### Calculated elastic constant C11 and maximum zone-centre phonon frequency without LO shift of crystals that contain oxygen

Each row gives one of 20 crystals that contain oxygen. The columns hold the elastic constant C11 and maximum zone-centre phonon frequency without LO shift, as calculated with SevenNet-l3i5 in SevenNet.

| crystal | structure | C11 (GPa) | max. phonon at Γ, no LO shift (cm⁻¹) |
|---|---|---|---|
| W2SiGeO8 | I-4 | 372.20 | 773 |
| Al2CuHgO4 | P-6m2 | 271.49 | 730 |
| Ba3Zr2HfO9 | P-3m1 | 269.59 | 770 |
| Ba2SrNb3O9 | P-3m1 | 263.55 | 581 |
| MgAl4CuO8 | F-43m | 245.77 | 725 |
| HfZnIn2O6 | R-3 | 230.44 | 661 |
| Al4CdCuO8 | F-43m | 218.12 | 784 |
| CuSnO3 | R32 | 206.68 | 572 |
| La2TiFeO6 | P4/mmm | 206.03 | 695 |
| Ba2SnPbO6 | I4/m | 204.83 | 623 |
| CdPbO3 | R32 | 181.51 | 536 |
| DyBi2O4F | P4/mmm | 174.06 | 536 |
| NaNb2AgO6 | R3 | 169.52 | 869 |
| LiSmO2 | P6_3/mmc | 167.96 | 911 |
| YAgO2 | R-3m | 154.99 | 569 |
| Rb2Sn2O5 | P4/mmm | 145.93 | 676 |
| CaSnBi2O6 | R-3 | 145.88 | 586 |
| Mg2GeO4 | I-42d | 117.90 | 736 |
| TlCu3O2 | R-3m | 65.58 | 551 |
| Cs3NbO8 | I-42m | 45.19 | 928 |

Averaged over the 3 crystals that contain niobium, the maximum zone-centre phonon frequency without LO shift is 793 cm⁻¹. Averaged over all others, it is 673 cm⁻¹. These data show no clear trend of maximum zone-centre phonon frequency without LO shift with elastic constant C11.